Using SIESTA 5.4.2 with WC, I calculated the mean nearest-neighbour distance and formation energy of 7 crystals that contain niobium, as listed below.

| crystal | structure | mean nearest-neighbour distance (Å) | formation energy (eV/atom) |
|---|---|---|---|
| Ti2TaNbSi8 | Pm | 2.506 | -0.5310 |
| Nb4P2O | P-6m2 | 2.264 | -0.9791 |
| KBa2Nb3O9 | P-3m1 | 2.191 | -2.9776 |
| Ba2NbSnO6 | I4/m | 2.173 | -2.7619 |
| TiNbN2 | Imma | 2.137 | -1.7814 |
| Sr2ScNbO6 | Amm2 | 2.105 | -3.2761 |
| LaNbO4 | P2/c | 2.006 | -3.2495 |

Crystals with a higher formation energy mostly had a larger mean nearest-neighbour distance as well. One exception was TiNbN2: its formation energy was higher than that of KBa2Nb3O9 (-1.7814 eV/atom against -2.9776 eV/atom), yet its mean nearest-neighbour distance was smaller (2.137 Å against 2.191 Å). Ti2TaNbSi8 had the highest formation energy in the table (-0.5310 eV/atom), and Sr2ScNbO6 had the lowest formation energy (-3.2761 eV/atom).